Mean nearest-neighbour distance and density in crystals that contain bismuth

The following table contains calculated mean nearest-neighbour distance and density for 16 crystals that contain bismuth. The calculations used PET-OMAD-S+D3(BJ) as implemented in UPET. Values of the mean atomic mass were not calculated but follow from the composition stated in the formula.

```
crystal             mean nearest-neighbour distance (Å)  density (g/cm³)  mean atomic mass (u)
PbBi4Te7 (P-3m1)                                   3.08              8.5                   161
BiSbTe2Se (R3m)                                    2.98              7.6                   133
Bi2Sb2Te3Se3 (R3m)                                 2.95              7.6                   128
BiSbTe2S (R3m)                                     2.92              7.4                   124
Bi2TeSe2 (R-3m)                                    2.91              8.3                   141
BiSe (P-3m1)                                       2.90              8.7                   144
BiAsTe2Se (R3m)                                    2.88              7.7                   124
Bi2Sb2Te3S3 (Cm)                                   2.88              7.1                   114
Bi2SbSe3 (P3m1)                                    2.88              8.0                   129
Mg3BiAs2P (P-6m2)                                  2.55              3.9                    66
CaBiS2F (P4/nmm)                                   2.48              5.5                    66
BiF3 (Pnma)                                        2.38              8.4                    66
Sr2TaBiO6 (R-3)                                    2.11              7.7                    66
GaWBiO6 (P312)                                     1.98              8.3                    62
BiVO4 (I4_1/amd)                                   1.82              6.4                    54
Ge3Bi2O9 (P6_3/m)                                  1.80              6.4                    56
```

The mean nearest-neighbour distance ranges from 1.80 Å for Ge3Bi2O9 to 3.08 Å for PbBi4Te7. A larger mean nearest-neighbour distance tends to accompany a higher mean atomic mass, though not in every case. Contrary to this tendency, the mean atomic mass of Bi2Sb2Te3Se3 (128 u) is lower than that of BiSe (144 u), even though the mean nearest-neighbour distance of Bi2Sb2Te3Se3 (2.95 Å) is larger than that of BiSe (2.90 Å). In addition, BiSbTe2S has a larger mean nearest-neighbour distance than Bi2SbSe3 (2.92 Å and 2.88 Å, respectively) but a lower mean atomic mass (124 u and 129 u, respectively), which constitutes a further exception.